**Computed Grüneisen parameter, mean nearest-neighbour distance and basal-plane thermal expansion coefficient at 300 K for a set of crystals of space group P6_3/mmc**

Calculated values of Grüneisen parameter, mean nearest-neighbour distance and basal-plane thermal expansion coefficient at 300 K are given for 7 crystals of space group P6_3/mmc. All calculations were carried out in UPET 0.3.1 at the PET-OMAD-S level.

| crystal | Grüneisen parameter at 300 K | mean nearest-neighbour distance (Å) | basal-plane thermal expansion coefficient at 300 K (×10⁻⁶/K) |
|---|---|---|---|
| BaAgSb | 1.76 | 3.046 | 10 |
| KLiTe | 1.48 | 3.019 | 28 |
| BaAgBi | 1.81 | 3.112 | 12 |
| AlAgO2 | 1.32 | 1.963 | 10 |
| Ti2Sn | 2.07 | 2.733 | 11 |
| MoB2 | 1.36 | 1.930 | 5 |
| Li3N | 1.46 | 2.040 | 26 |

Among the listed crystals, the mean nearest-neighbour distance of BaAgBi is largest and that of MoB2 is smallest, with 3.112 Å and 1.930 Å respectively. In general, a larger mean nearest-neighbour distance goes with a larger Grüneisen parameter in this table, although the relation does not hold for every pair. One deviation is found for BaAgSb and Ti2Sn. The mean nearest-neighbour distance is 3.046 Å for BaAgSb and 2.733 Å for Ti2Sn, while the Grüneisen parameter is 1.76 and 2.07, so the Grüneisen parameter of BaAgSb is smaller despite its larger mean nearest-neighbour distance.